We calculated the lattice parameter c and density of 11 crystals of space group P6_3mc that contain carbon with PBEsol in ABINIT. The table gives the values. The mean atomic mass in the table was not a result of the calculations but followed from the formula of each crystal.

| crystal | c (Å) | density (g/cm³) | mean atomic mass (u) |
|---|---|---|---|
| WSiC2 | 11.187 | 8.490 | 59 |
| ZrAlWC | 13.979 | 8.874 | 79 |
| NbAlC2 | 10.020 | 4.641 | 36 |
| MoSiC2 | 11.118 | 5.348 | 37 |
| TiTaAlC | 13.763 | 8.046 | 67 |
| Hf2MoC3 | 15.618 | 9.450 | 81 |
| TaAlC2 | 10.041 | 7.464 | 58 |
| TiAlWC | 13.557 | 8.543 | 68 |
| VAlC2 | 9.831 | 3.659 | 25 |
| NbSiC2 | 11.075 | 4.953 | 36 |
| ZrTaAlC | 14.219 | 8.401 | 78 |

Hf2MoC3 gave the largest lattice parameter c of all the crystals listed (15.618 Å), and VAlC2 gave the smallest lattice parameter c (9.831 Å). Across the table, the mean atomic mass was generally higher for crystals whose lattice parameter c was larger. The tendency did not hold for MoSiC2 and TaAlC2. Although the lattice parameter c of MoSiC2 was larger (11.118 Å, compared with 10.041 Å), its mean atomic mass came out lower (37 u, compared with 58 u). For VAlC2 9.831 Å, NbAlC2 10.020 Å, TaAlC2 10.041 Å, which differed only in one element taken from further down the same group, the lattice parameter c rose at each step. WSiC2 and NbSiC2 had nearly the same lattice parameter c (11.187 Å and 11.075 Å) but a clearly different mean atomic mass: 59 u against 36 u.